Minimum direct gap and volume per atom, computed for crystals that contain copper

CP2K 2026.2 calculations with PBE supplied the minimum direct gap and volume per atom of the 9 crystals that contain copper tabulated below. Only the formula is needed for the mean atomic mass, which is therefore not a result of the calculations.

| crystal | structure | mean atomic mass (u) | minimum direct gap (eV) | volume per atom (Å³) |
|---|---|---|---|---|
| GaCuS2 | R3m | 49 | 0.22 | 18.035 |
| Cu7AuO4 | P2/m | 59 | 0.24 | 14.018 |
| AlGaCu2Se4 | I-4 | 67 | 0.26 | 22.633 |
| GaCuW2O8 | P2 | 52 | 0.49 | 11.060 |
| HfCu2HgS4 | I-42m | 79 | 0.78 | 21.710 |
| CuSbS2 | C2/c | 62 | 0.89 | 21.896 |
| ScCuW2O8 | P2 | 50 | 0.95 | 11.676 |
| LaCuSeO | P4/nmm | 74 | 1.44 | 18.642 |
| AlCuO2 | P6_3/mmc | 31 | 2.59 | 10.281 |

A higher mean atomic mass goes, on the whole, with a larger volume per atom. Compared with GaCuS2, GaCuW2O8 has a higher mean atomic mass, 52 u against 49 u. Even so, its volume per atom of 11.060 Å³ is smaller than that of GaCuS2, 18.035 Å³.